For 8 crystals of space group P4mm that contain osmium, the volume per atom and density listed in the table are results of calculations carried out with VASP at the PBE level. As is usual for PBE, the calculated volumes are likely to be slightly larger than measured values, and the densities correspondingly slightly too low.

| crystal | volume per atom (Å³) | density (g/cm³) |
|---|---|---|
| K3OsAs | 51.68 | 2.5 |
| K3Cd2Os | 47.62 | 3.1 |
| CaTiOs2Br2 | 25.16 | 6.9 |
| OsWP3 | 16.65 | 9.3 |
| Os2ReAs3 | 22.76 | 9.6 |
| LiRu3Os | 16.74 | 9.9 |
| OsH2 | 8.75 | 12.2 |
| LaOs3 | 17.83 | 16.5 |

- Taken together, the entries show the volume per atom falling as the density grows in most cases, so that a higher density mostly goes with a smaller volume per atom.
- One pair that goes against it is LaOs3 and OsWP3. Although LaOs3 has the higher density, 16.5 g/cm³ compared with 9.3 g/cm³, its volume per atom of 17.83 Å³ is larger than the 16.65 Å³ of OsWP3.
- The larger volume per atom of LaOs3 is more than offset by the heavier atoms it contains, with a mean mass of 177.4 u compared with 93.4 u for OsWP3, and this is why LaOs3 is the denser of the two.
- At one end of the range of volumes per atom stands K3OsAs with 51.68 Å³, at the other OsH2 with 8.75 Å³.